Table of band gaps for crystals of three elements

This table gives 7 crystals of three elements with their band gaps, calculated in the unnamed plane-wave code with r2SCAN. Relaxation of the structures was done earlier, with PBEsol. The mean atomic mass is fixed by the formula and is not a result of the runs.

```
crystal           mean atomic mass (u)  band gap (eV)
Eu6ZnIn (P-6m2)                  136.5           0.00
CuAu2Sn3 (P-3m1)                 135.6           0.00
TaTeS (I-4m2)                    113.5           0.00
CuAgCl2 (R-3m)                    60.6           0.60
Si8Ge3Sn (P1)                     46.8           0.64
MgZnO2 (P3m1)                     30.4           2.13
ZnSiO3 (Cm)                       28.3           1.66
```

Mean band gap: 1.26 eV for the 3 crystals that contain zinc, 0.31 eV for the others. A higher mean atomic mass generally goes with a smaller band gap here, though not in every case. MgZnO2 and ZnSiO3 go against this: MgZnO2 has the higher mean atomic mass (30.4 u against 28.3 u) but the larger band gap (2.13 eV against 1.66 eV).